**Calculated formation energy, volume per atom and density of crystals that contain tungsten**

The formation energy, volume per atom and density of 11 crystals that contain tungsten were calculated with PBE+D3(BJ) in the unnamed plane-wave code and are listed below.

```
crystal	structure	formation energy (eV/atom)	volume per atom (Å³)	density (g/cm³)
VWMo2S6O2	Cm	-1.191	16.125	5.587
TaWS4	Cm	-1.067	17.897	7.624
NbVW2S8	Pmm2	-1.014	17.520	6.066
VWMo2S8	P-6m2	-1.000	17.110	5.525
HfWMo2Se3S5	Pm	-0.928	19.133	6.881
TaW3Se6S2	P3m1	-0.700	19.546	8.994
NbW3Te3S5	Cm	-0.675	20.319	8.088
W3SnS8	Imm2	-0.627	18.732	6.846
ReWSe2S2	P3m1	-0.500	18.302	8.954
ReWTe2S2	P-6m2	-0.194	20.819	9.164
WMo3Se12	P4	-0.097	27.343	5.387
```

In most cases, the crystal with the higher formation energy also has the larger volume per atom. This does not hold for ReWSe2S2 and TaW3Se6S2. The formation energy of ReWSe2S2, -0.500 eV/atom, exceeds the -0.700 eV/atom of TaW3Se6S2, but the volume per atom of ReWSe2S2 is smaller: 18.302 Å³ against 19.546 Å³. Likewise, VWMo2S8 has a higher formation energy than TaWS4 (-1.000 eV/atom compared with -1.067 eV/atom), whereas its volume per atom is smaller (17.110 Å³ compared with 17.897 Å³). Range of the volume per atom: from 16.125 Å³ for VWMo2S6O2 to 27.343 Å³ for WMo3Se12. The 3 crystals that contain vanadium have a mean volume per atom of 16.918 Å³, the others one of 20.261 Å³. The calculations say nothing about whether every one of these crystals can be made. Some have only been described on paper.